**Crystals that contain magnesium and their maximum zone-centre phonon frequency without LO shift, minimum optical phonon frequency, density and density of states near the Fermi level**

We calculated the maximum zone-centre phonon frequency without LO shift, minimum optical phonon frequency, density and density of states near the Fermi level of 8 crystals that contain magnesium. The method was PBEsol. The calculations ran in SIESTA 5.4.2.

| crystal | structure | max. phonon at Γ, no LO shift (cm⁻¹) | min. optical phonon at Γ (cm⁻¹) | density (g/cm³) | DOS within 0.2 eV of the Fermi level (states/eV per atom) |
|---|---|---|---|---|---|
| MgZn | Fd-3m | 315 | 150.50 | 4.48 | 0.32 |
| BaMg4 | I4/mmm | 243 | 89.19 | 2.53 | 0.79 |
| Li2MgSn | Heusler | 350 | 152.68 | 3.57 | 0.22 |
| Li2MgIn | Heusler | 348 | 153.00 | 3.44 | 0.30 |
| KMg2Ga | F-43m | 195 | 94.73 | 2.55 | 0.55 |
| Mg2HgO3 | I4/mmm | 542 | 88.16 | 7.16 | 0.04 |
| Mg2Pt | antifluorite | 291 | 202.61 | 6.72 | 0.29 |
| Mg4Pd | Ccce | 275 | 34.86 | 3.10 | 0.37 |

Crystals with a higher density of states near the Fermi level mostly have a lower maximum zone-centre phonon frequency without LO shift. The tendency does not hold for MgZn and Mg2Pt. The density of states near the Fermi level of MgZn is 0.32 states/eV per atom, that of Mg2Pt is 0.29 states/eV per atom. The maximum zone-centre phonon frequency without LO shift of MgZn is 315 cm⁻¹, that of Mg2Pt is 291 cm⁻¹, so it is higher for MgZn. The highest density of states near the Fermi level in the table belongs to BaMg4, at 0.79 states/eV per atom. The lowest belongs to Mg2HgO3, at 0.04 states/eV per atom.